Survey of elastic constant C11, volume per atom and band gap across crystals of space group P-43m

The table below gives the elastic constant C11, volume per atom and band gap of 10 crystals of space group P-43m, calculated with PBE in the unnamed plane-wave code. Unlike the other columns, the mean atomic mass is taken from the formula rather than from the calculations.

```
crystal,mean atomic mass (u),C11 (GPa),volume per atom (Å³),band gap (eV)
NbAg3Se4,91.55,44.54,30.543,1.380
Y3ZnTlP4,73.37,59.88,30.341,1.059
NbAu3Se4,124.96,61.63,28.754,0.404
Mg3ZnSe4,56.77,61.88,26.080,2.082
Al3BAs4,48.93,124.23,20.901,0.541
ZnBe3Se4,51.04,112.21,18.824,2.755
Al3BP4,26.96,152.12,18.368,1.036
Si7C,26.08,178.14,17.530,0.000
Y3GaN4,49.06,141.07,16.629,0.423
Al3BN4,18.47,342.77,9.392,3.366
```

At 342.77 GPa, the elastic constant C11 of Al3BN4 exceeds that of every other entry, and at 44.54 GPa, the elastic constant C11 of NbAg3Se4 is below all the rest. Crystals with a higher mean atomic mass tend, on the whole, to have a lower elastic constant C11. An exception is NbAu3Se4 compared with NbAg3Se4: although the mean atomic mass of NbAu3Se4 is higher (124.96 u against 91.55 u), its elastic constant C11 is higher (61.63 GPa against 44.54 GPa).